I calculated the change in volume per atom, distance to the site's neighbours and maximum gap near the Fermi level of 8 point defects in crystals that contain silicon with PBEsol, running GPAW, and set out the values in the table below.

```
crystal     crystal structure                      defect  change in volume (%)  mean distance to neighbours (Å)  max. gap near the Fermi level (eV)
SiGe                       Cm                      10% Bi                  3.32                            2.702                               0.238
Si11Ge                   Pmm2  As-doped, cell of 24 atoms                  0.06                            2.435                               0.291
Be2SiGeAs4                I-4  Te-doped, cell of 32 atoms                  1.70                            2.529                               0.402
Si                    diamond   P-doped, cell of 32 atoms                 -0.86                            2.334                               0.455
Ru2Si3                  P-4c2                    12.5% Co                 -1.65                            2.358                               0.543
Si3N4                  P6_3/m  Ce-doped, cell of 28 atoms                  6.31                            2.121                               1.184
SiC                  wurtzite  Sb-doped, cell of 36 atoms                  2.57                            2.082                               2.158
Zr3Si3N8                   R3   O-doped, cell of 28 atoms                 -0.12                            1.993                               2.402
```

Looking down the table, I see that the crystals with a larger distance to the site's neighbours mostly show a smaller maximum gap near the Fermi level. I note an exception in Te-doped Be2SiGeAs4 and As-doped Si11Ge. Although Te-doped Be2SiGeAs4 has a larger distance to the site's neighbours (2.529 Å) than As-doped Si11Ge (2.435 Å), its maximum gap near the Fermi level of 0.402 eV is larger than the 0.291 eV found for As-doped Si11Ge. Among the crystals that contain germanium, of which there are 3, the maximum gap near the Fermi level averages 0.310 eV, while among the rest it averages 1.348 eV.